Computed band gap, lattice parameter c, mean nearest-neighbour distance and lattice parameter b across crystals of space group Pca2_1

Runs with PBE in the unnamed plane-wave code give the band gap, lattice parameter c, mean nearest-neighbour distance and lattice parameter b of 7 crystals of space group Pca2_1 shown below. Measured band gaps are usually larger than those calculated with PBE.

| crystal | band gap (eV) | c (Å) | mean nearest-neighbour distance (Å) | b (Å) |
|---|---|---|---|---|
| HfO2 | 4.4 | 5.10 | 2.074 | 5.0692 |
| ZrO2 | 3.9 | 5.13 | 2.076 | 5.0981 |
| TiS2 | 0.4 | 5.88 | 2.374 | 5.8834 |
| HfS2 | 1.2 | 6.17 | 2.535 | 6.0766 |
| ZrS2 | 1.0 | 6.18 | 2.538 | 6.1193 |
| LiSiNO | 5.3 | 4.79 | 1.728 | 6.4105 |
| ZnSnN2 | 0.0 | 5.55 | 2.049 | 6.8700 |

Across the table, lattice parameters c and mean nearest-neighbour distances mostly rise together. Compare ZnSnN2 with HfO2: the lattice parameter c of ZnSnN2 is larger at 5.55 Å (against 5.10 Å), but its mean nearest-neighbour distance of 2.049 Å is smaller than the 2.074 Å of HfO2. The mean nearest-neighbour distance follows no single direction through the series TiS2 2.374 Å, ZrS2 2.538 Å, HfS2 2.535 Å. The largest mean nearest-neighbour distance belongs to ZrS2 (2.538 Å), the smallest to LiSiNO (1.728 Å).